**Table of band gaps for crystals that contain oxygen**

The table below gives the band gaps of 17 crystals that contain oxygen, calculated with PBE+D3 in VASP. Before these calculations, the structures had been relaxed with PBEsol, which is not the method used for the values here. Unlike the other columns, the mean atomic mass needs no calculation, since the formula alone fixes it.

| crystal | mean atomic mass (u) | band gap (eV) |
|---|---|---|
| MgZn3O4 (P3m1) | 35.6 | 1.211 |
| Al2GaInO6 (Cm) | 33.5 | 2.902 |
| MgCdCu2O4 (Pm) | 41.0 | 0.000 |
| ZnBe3O4 (Amm2) | 19.6 | 3.653 |
| BaCuSnO4 (I4mm) | 54.8 | 0.000 |
| InCu3O2 (R-3m) | 56.2 | 0.000 |
| ZnCuSi2O6 (Cm) | 28.1 | 0.000 |
| GeO2 (rutile) | 34.9 | 1.600 |
| Sr2Ca2As2O (Imm2) | 60.2 | 1.038 |
| LiAlO2 (R-3m) | 16.5 | 6.468 |
| MgZn3O4 (Amm2) | 35.6 | 1.330 |
| CdSnO2 (P4/nmm) | 65.8 | 0.000 |
| Al3InO6 (R32) | 29.2 | 3.746 |
| Ga2O3 (R-3c) | 37.5 | 2.785 |
| Li2GeO3 (Cmc2_1) | 22.4 | 3.770 |
| GaPO4 (C222_1) | 27.4 | 4.608 |
| CuSiO3 (Cm) | 27.9 | 0.000 |

Take GaPO4 and CuSiO3. Their mean atomic masses are close, 27.4 u and 27.9 u, while their band gaps are clearly apart, 4.608 eV and 0.000 eV. Compare mean atomic mass and band gap and you find that the higher the mean atomic mass, the smaller the band gap, in most but not all cases. The tendency does not hold everywhere. Take Ga2O3 and CuSiO3: Ga2O3 has the higher mean atomic mass, 37.5 u against 27.9 u, but its band gap of 2.785 eV is larger than the 0.000 eV of CuSiO3. Averaged over the 3 crystals that contain aluminium, the band gap is 4.372 eV, compared with 1.428 eV for the remaining ones. Keep in mind that PBE+D3 tends to give band gaps below the measured values.